## Calculated transverse speed of sound, mean nearest-neighbour distance, bulk modulus and elastic constant C44 of crystals of three elements

The transverse speed of sound, mean nearest-neighbour distance, bulk modulus and elastic constant C44 of 11 crystals of three elements were calculated with PBEsol in VASP and are listed below.

```
crystal	structure	transverse speed of sound (km/s)	mean nearest-neighbour distance (Å)	bulk modulus (GPa)	C44 (GPa)
RbZnBi	P4/nmm	1.28	3.108	19	7.7
CsCaH3	cubic perovskite	2.58	2.460	25	20.0
MnInBr3	R3m	1.61	2.710	28	11.9
NaSbSe2	R-3m	2.16	2.904	40	23.4
TaCu3S4	P-43m	2.31	2.318	46	19.6
Hg2TeSe	P-4m2	1.29	2.716	46	18.9
Be2CdS3	I-4m2	3.30	2.183	83	46.5
KCoO2	R-3m	4.14	2.103	145	71.3
ZrTi3H8	I4/mmm	2.42	1.920	146	23.2
Sc3BiO6	R3	3.42	2.092	157	70.3
TiMoC	I4_1md	3.48	2.033	209	98.4
```

In most cases, the crystal with the larger mean nearest-neighbour distance has the lower bulk modulus. Counterexample: NaSbSe2 and CsCaH3. Mean nearest-neighbour distance: 2.904 Å and 2.460 Å. Bulk modulus: 40 GPa and 25 GPa. So NaSbSe2 has the larger mean nearest-neighbour distance and yet the higher bulk modulus. Mean nearest-neighbour distance: maximum 3.108 Å (RbZnBi), minimum 1.920 Å (ZrTi3H8).